Table of band gaps for crystals that contain germanium

VASP calculations at the LDA level gave the band gaps of the 6 crystals that contain germanium listed here. Crystal structures come from a prior relaxation with HSE06. Unlike the other columns, the mean atomic mass follows directly from the formula.

<table>
<tr><th>crystal</th><th>structure</th><th>mean atomic mass (u)</th><th>band gap (eV)</th></tr>
<tr><td>ZnCu2GeSe4</td><td>I-4</td><td>72.62</td><td>0.000</td></tr>
<tr><td>CdCu2GeSe4</td><td>I-4</td><td>78.50</td><td>0.000</td></tr>
<tr><td>CdGeP2</td><td>I-42d</td><td>61.75</td><td>0.688</td></tr>
<tr><td>GeN2</td><td>Pa-3</td><td>33.55</td><td>2.566</td></tr>
<tr><td>SiGe5N8</td><td>Pm</td><td>35.95</td><td>2.690</td></tr>
<tr><td>Ca2Ge3O8</td><td>C2/m</td><td>32.77</td><td>3.175</td></tr>
</table>

The mean atomic mass tends to be lower where the band gap is larger. Compare SiGe5N8 and GeN2: the band gap is 2.690 eV against 2.566 eV, the mean atomic mass 35.95 u against 33.55 u, so SiGe5N8 combines a larger band gap with a mean atomic mass that is higher.

Measured band gaps are usually larger than those from LDA.